### Minimum direct gap, formation energy and effective electron mass of crystals of two elements

This table holds calculated minimum direct gap, formation energy and effective electron mass for 6 crystals of two elements. The method is r2SCAN, the program GPAW 26.7.0.

```
crystal	structure	minimum direct gap (eV)	formation energy (eV/atom)	electron mass (mₑ)
Sc2Se3	R-3c	1.56	-1.9446	1.1
Ta2O5	Pmm2	3.16	-3.0378	0.6
SrCl2	fluorite	6.01	-2.8561	0.4
CsBr	rock salt	4.90	-2.1222	0.4
Mg2Ge	antifluorite	1.66	-0.3421	0.2
SiSe2	P6_222	1.26	-0.2256	0.2
```

The minimum direct gap mostly falls as the formation energy rises: a higher formation energy tends to mean a smaller minimum direct gap. One exception is SrCl2. Its formation energy is higher than that of Ta2O5, -2.8561 eV/atom against -3.0378 eV/atom, but its minimum direct gap is larger, 6.01 eV against 3.16 eV.